### Formation energy, lattice parameter a and net spin moment per atom of crystals of space group Fm-3m that contain arsenic

Below you'll find formation energy, lattice parameter a and net spin moment per atom of 12 crystals of space group Fm-3m that contain arsenic, as calculated with PBE in VASP. Mean atomic masses are taken from the formulas rather than calculated.

```json
[
  {"crystal": "V6Ru16AsP6", "formation energy (eV/atom)": -0.213, "a (Å)": 11.652, "mean atomic mass (u)": 75.3, "net moment per atom (μB)": 0.00},
  {"crystal": "Zr6Ni16SiAs6", "formation energy (eV/atom)": -0.623, "a (Å)": 11.604, "mean atomic mass (u)": 67.7, "net moment per atom (μB)": 0.00},
  {"crystal": "Fe20Pd3As6", "formation energy (eV/atom)": 0.081, "a (Å)": 11.570, "mean atomic mass (u)": 65.0, "net moment per atom (μB)": 1.58},
  {"crystal": "Mg6Ni16As7", "formation energy (eV/atom)": -0.355, "a (Å)": 11.529, "mean atomic mass (u)": 55.5, "net moment per atom (μB)": 0.00},
  {"crystal": "Mn3Ni20As6", "formation energy (eV/atom)": -0.093, "a (Å)": 11.370, "mean atomic mass (u)": 61.7, "net moment per atom (μB)": 0.49},
  {"crystal": "Zn7Co9Sb2As6", "formation energy (eV/atom)": -0.129, "a (Å)": 11.352, "mean atomic mass (u)": 70.0, "net moment per atom (μB)": 0.09},
  {"crystal": "Ni7RhRu8As8", "formation energy (eV/atom)": 0.019, "a (Å)": 11.337, "mean atomic mass (u)": 80.1, "net moment per atom (μB)": 0.11},
  {"crystal": "Mn6Ni16As7", "formation energy (eV/atom)": -0.206, "a (Å)": 11.325, "mean atomic mass (u)": 61.8, "net moment per atom (μB)": 0.86},
  {"crystal": "V6Ni16As7", "formation energy (eV/atom)": -0.230, "a (Å)": 11.292, "mean atomic mass (u)": 61.0, "net moment per atom (μB)": 0.36},
  {"crystal": "Ti6Co16SiAs6", "formation energy (eV/atom)": -0.448, "a (Å)": 11.247, "mean atomic mass (u)": 58.9, "net moment per atom (μB)": 0.00},
  {"crystal": "Mn21B6As2", "formation energy (eV/atom)": -0.176, "a (Å)": 10.554, "mean atomic mass (u)": 47.2, "net moment per atom (μB)": 0.62},
  {"crystal": "Mn21As2C6", "formation energy (eV/atom)": -0.055, "a (Å)": 10.455, "mean atomic mass (u)": 47.4, "net moment per atom (μB)": 0.66}
]
```

Mostly, the crystals with a higher formation energy also show a larger net spin moment per atom. Ni7RhRu8As8 goes against this: its formation energy is higher than that of Mn6Ni16As7 (0.019 eV/atom against −0.206 eV/atom), yet its net spin moment per atom is smaller, 0.11 μB against 0.86 μB.